For this comparison I took 11 crystals that contain tungsten and calculated their maximum zone-centre phonon frequency without LO shift and minimum optical phonon frequency with PBE, using VASP. No calculation lies behind the mean atomic mass. The formula fixes it.

\begin{tabular}{lrrr}
\hline
crystal & max. phonon at Γ, no LO shift (cm⁻¹) & mean atomic mass (u) & min. optical phonon at Γ (cm⁻¹) \\
\hline
NbW3 (P2/m) & 241 & 161.11 & 145 \\
AlNiCuW (P4mm) & 301 & 83.27 & 132 \\
WSnO4 (P4/mmm) & 574 & 61.09 & 127 \\
CoRu2W (P4/mmm) & 207 & 111.23 & 114 \\
Co2RhW (P4/mmm) & 241 & 101.15 & 104 \\
AgW4 (I4/mmm) & 211 & 168.65 & 90 \\
TaW (Cmme) & 193 & 182.39 & 90 \\
WMoO6 (Amm2) & 944 & 46.97 & 82 \\
CaWO4 (I4\_1/a) & 889 & 47.99 & 80 \\
WMo (P4/mmm) & 253 & 139.90 & 80 \\
WC (P6\_3mc) & 698 & 97.93 & 28 \\
\hline
\end{tabular}

The maximum zone-centre phonon frequencies without LO shift range from 193 cm⁻¹ for TaW up to 944 cm⁻¹ for WMoO6. The mean atomic mass and the maximum zone-centre phonon frequency without LO shift largely move against each other: the higher the one, the lower the other, as a rule.

The tendency does not hold for NbW3 compared with CoRu2W. Although the mean atomic mass of NbW3 is higher (161.11 u against 111.23 u), its maximum zone-centre phonon frequency without LO shift, 241 cm⁻¹, is higher than the 207 cm⁻¹ of CoRu2W. If I separate the 3 crystals that contain oxygen from the others, their mean maximum zone-centre phonon frequency without LO shift comes to 802 cm⁻¹, compared with 293 cm⁻¹.